# Young's modulus and minimum optical phonon frequency across a set of crystals of space group Imma

The table below lists the Young's modulus and minimum optical phonon frequency of 15 crystals of space group Imma. All values were calculated with PET-MAD-S 1.6 in UPET.

```
crystal	Young's modulus (GPa)	min. optical phonon at Γ (cm⁻¹)
NbMo	158	159
HfVRe	165	117
Ge2SnN4	351	109
ZrAlPd	210	95
Zr2SnN4	233	90
Hf2SnN4	240	76
LiCuAu	103	58
TiSnS4	73	58
ZrAlAu	178	50
PtSnTe4	40	45
ZrSnSe4	54	37
MgCuAg	101	23
HfTiSe4	71	-54
ZnCuAu	80	-61
MoGeS4	86	-81
```

There is a general tendency for the Young's modulus and the minimum optical phonon frequency to rise together, so a higher Young's modulus usually comes with a higher minimum optical phonon frequency. An exception is Hf2SnN4: its Young's modulus is higher than that of NbMo (240 GPa against 158 GPa), yet its minimum optical phonon frequency is lower (76 cm⁻¹ against 159 cm⁻¹). A further exception is MoGeS4. Its Young's modulus is higher than that of PtSnTe4 (86 GPa compared with 40 GPa), yet its minimum optical phonon frequency (-81 cm⁻¹) is lower than that of PtSnTe4 (45 cm⁻¹). Looking at the minimum optical phonon frequency, the two ends of the range are NbMo with 159 cm⁻¹ and MoGeS4 with -81 cm⁻¹.

Some of the phonon frequencies in the table are listed as negative numbers. These represent imaginary frequencies, and they show that the structure is not stable in the form given here.